## Table of calculated band gap and density: crystals that contain selenium

This table gives calculated values, not measured ones: the band gap and density of 14 crystals that contain selenium, obtained with revTPSS in VASP 6.6.1.

```json
[
  {"crystal": "BeSe", "structure": "wurtzite", "band gap (eV)": 3.33, "density (g/cm³)": 4.235},
  {"crystal": "Sr4SeS3", "structure": "Pm-3m", "band gap (eV)": 2.45, "density (g/cm³)": 3.833},
  {"crystal": "Mg4Te3Se", "structure": "P-43m", "band gap (eV)": 2.35, "density (g/cm³)": 3.624},
  {"crystal": "NaLi2AgSe2", "structure": "P-4m2", "band gap (eV)": 1.40, "density (g/cm³)": 4.037},
  {"crystal": "Y2CdSe4", "structure": "P3m1", "band gap (eV)": 0.66, "density (g/cm³)": 4.251},
  {"crystal": "GaInTl2Se4", "structure": "I-42m", "band gap (eV)": 0.59, "density (g/cm³)": 7.030},
  {"crystal": "LiAgSe", "structure": "half-Heusler", "band gap (eV)": 0.30, "density (g/cm³)": 5.461},
  {"crystal": "Pb2SeS", "structure": "P4/mmm", "band gap (eV)": 0.27, "density (g/cm³)": 7.795},
  {"crystal": "ZnHgTeSe", "structure": "Pmm2", "band gap (eV)": 0.00, "density (g/cm³)": 6.869},
  {"crystal": "SnPbSeS", "structure": "P3m1", "band gap (eV)": 0.00, "density (g/cm³)": 6.614},
  {"crystal": "MnCdTeSe", "structure": "P3m1", "band gap (eV)": 0.00, "density (g/cm³)": 6.558},
  {"crystal": "RuSe2", "structure": "rutile", "band gap (eV)": 0.00, "density (g/cm³)": 7.138},
  {"crystal": "NiSe", "structure": "rock salt", "band gap (eV)": 0.00, "density (g/cm³)": 7.677},
  {"crystal": "TiPbSeO2", "structure": "Pmm2", "band gap (eV)": 0.00, "density (g/cm³)": 6.881}
]
```

Of all entries, Pb2SeS reaches the highest density (7.795 g/cm³), while Mg4Te3Se shows the lowest (3.624 g/cm³). A higher density tends to go with a smaller band gap in this table. The tendency does not hold between GaInTl2Se4 and MnCdTeSe: the density is 7.030 g/cm³ for GaInTl2Se4 and 6.558 g/cm³ for MnCdTeSe, but the band gap is 0.59 eV for GaInTl2Se4 and 0.00 eV for MnCdTeSe, so GaInTl2Se4 has the larger band gap. The comparison of Pb2SeS with ZnHgTeSe gives another counterexample. Although Pb2SeS has the higher density of the two (7.795 g/cm³ against 6.869 g/cm³), its band gap is larger than that of ZnHgTeSe, at 0.27 eV against 0.00 eV. The density hardly separates BeSe (4.235 g/cm³) from Y2CdSe4 (4.251 g/cm³), while the band gap does: 3.33 eV against 0.66 eV. For the 3 crystals that contain lead, the mean density comes to 7.097 g/cm³. The remaining crystals average 5.519 g/cm³.